The table gives calculated band gaps for 7 crystals that contain selenium. The calculations were done in the unnamed code at the r2SCAN+D3(BJ)-ATM+SOC level. We did not relax the structures in this step. They had already been relaxed with r2SCAN. The mean atomic mass column is simply worked out from each formula.

```
crystal   structure  mean atomic mass (u)  band gap (eV)
BaSe3          C2/m                 93.56          0.000
AlAgSeS  I2_12_12_1                 61.47          2.066
BaSe3       P-42_1m                 93.56          1.277
AlAuSeS  I2_12_12_1                 83.75          1.197
AlCuSeS  I2_12_12_1                 50.39          1.814
BaSe3        P4/mbm                 93.56          1.063
BaSe3          Cmcm                 93.56          0.445
```

When we compare the mean atomic mass with the band gap, we see that a higher mean atomic mass usually comes with a smaller band gap. AlAgSeS and AlCuSeS depart from this pattern. The mean atomic mass is higher for AlAgSeS (61.47 u) than for AlCuSeS (50.39 u), yet the band gap of AlAgSeS, at 2.066 eV, is larger than the 1.814 eV found for AlCuSeS.

On average, the band gap is 1.692 eV for the 3 crystals that contain sulfur and 0.696 eV for the rest. Looking at the band gap, the two ends are AlAgSeS (2.066 eV) and BaSe3 (C2/m) (0.000 eV).